What follows are calculated band gap, density and mean nearest-neighbour distance for 8 crystals that contain nitrogen. I did the calculations in GPAW at the rSCAN level.

| crystal | band gap (eV) | density (g/cm³) | mean nearest-neighbour distance (Å) |
|---|---|---|---|
| In3P2N (P3m1) | 0.00 | 5.269 | 2.357 |
| NbV2N3 (P-6) | 0.00 | 6.523 | 1.956 |
| Ta2VN3 (P-6m2) | 0.00 | 12.482 | 2.161 |
| AlAuN2 (R3m) | 0.00 | 8.384 | 1.954 |
| Ga3P2N (P3m1) | 0.00 | 4.519 | 2.172 |
| Al3P2N (P3m1) | 0.57 | 2.576 | 2.130 |
| ScInN2 (P4/mmm) | 1.03 | 6.505 | 2.281 |
| AlBPN (P3m1) | 1.61 | 3.004 | 1.769 |

The mean nearest-neighbour distance ranges from 1.769 Å for AlBPN up to 2.357 Å for In3P2N. I can't find any clear relation between band gap and mean nearest-neighbour distance in this table. In Al3P2N 2.130 Å, Ga3P2N 2.172 Å, In3P2N 2.357 Å, each step down the group gives a larger value of mean nearest-neighbour distance.